### Computed Poisson's ratio, maximum zone-centre phonon frequency without LO shift and elastic constant C12 of crystals that contain sulfur

I computed Poisson's ratio, maximum zone-centre phonon frequency without LO shift and elastic constant C12 for 10 crystals that contain sulfur with PBE, using VASP. The results are in the table. Unlike the other columns, the mean atomic mass needs no calculation. The formula gives it.

| crystal | Poisson's ratio | max. phonon at Γ, no LO shift (cm⁻¹) | mean atomic mass (u) | C12 (GPa) |
|---|---|---|---|---|
| La2Se2S (P-6m2) | 0.3974 | 303.1 | 94 | 62.4 |
| Hg2SeS (R-3m) | 0.3756 | 170.2 | 128 | 50.6 |
| Hg3TeS2 (I-4m2) | 0.3690 | 231.7 | 132 | 26.0 |
| Cd3SeS2 (P3m1) | 0.3540 | 277.7 | 80 | 39.2 |
| Hf2SN2 (P6_3/mmc) | 0.3118 | 620.1 | 83 | 158.3 |
| BaMgS2 (R-3m) | 0.3091 | 256.6 | 56 | 43.0 |
| Zn3SeS2 (P3m1) | 0.2945 | 317.5 | 57 | 43.7 |
| Zn2TeS (R3m) | 0.2888 | 280.9 | 73 | 33.3 |
| CaPbS2 (P4/mmm) | 0.2546 | 175.9 | 78 | 46.2 |
| BaSnSO6 (F-43m) | 0.2050 | 677.4 | 43 | 59.7 |

Where the Poisson's ratio is higher, the mean atomic mass is mostly higher as well. BaMgS2 and CaPbS2 go against this. BaMgS2 has the higher Poisson's ratio (0.3091 against 0.2546), yet its mean atomic mass is lower: 56 u against 78 u. I also find La2Se2S and Hg3TeS2 out of line. With 0.3974 for La2Se2S and 0.3690 for Hg3TeS2, La2Se2S has the higher Poisson's ratio. Its mean atomic mass, 94 u, is still lower than that of Hg3TeS2, 132 u. Crystals that contain selenium (4 of them) show a mean Poisson's ratio of 0.3554. The others show 0.2897. The Poisson's ratio is highest for La2Se2S, with 0.3974, and lowest for BaSnSO6, with 0.2050.